The table lists the density, density of states near the Fermi level and mean nearest-neighbour distance of 17 elemental crystals, calculated with r2SCAN+rVV10 in VASP 6.6.1.

```
crystal	structure	density (g/cm³)	DOS within 0.2 eV of the Fermi level (states/eV per atom)	mean nearest-neighbour distance (Å)
Mg	I4/mmm	1.8	0.39	3.08
Be	hcp	1.9	0.06	2.21
Si	Pm-3m	2.9	0.39	2.53
P	R-3m	3.3	0.14	2.29
Br	I4/mmm	4.7	0.42	2.84
Ge	R-3m	5.3	0.36	2.47
Se	Pm-3m	6.0	0.48	2.80
Te	Pmc2_1	6.5	0.49	2.93
Te	Pm-3m	6.6	0.55	3.17
In	bcc	7.3	0.43	3.24
Cr	fcc	7.5	1.66	2.53
Sb	fcc	7.5	0.67	3.36
Co	fcc	9.1	0.65	2.47
Ni	I4/mmm	9.3	1.04	2.41
Au	I4/mmm	18.7	0.27	2.86
Pt	hcp	21.1	1.60	2.73
Pt	fcc	21.3	1.73	2.78
```

Highest value of density of states near the Fermi level: Pt (fcc), 1.73 states/eV per atom. Lowest value: Be, 0.06 states/eV per atom. In most cases, a crystal whose density of states near the Fermi level is higher also has a higher density. Te (Pmc2_1) and Au run against this tendency. Te (Pmc2_1) has the higher density of states near the Fermi level, 0.49 states/eV per atom against 0.27 states/eV per atom, but its density, 6.5 g/cm³, is lower than the 18.7 g/cm³ of Au.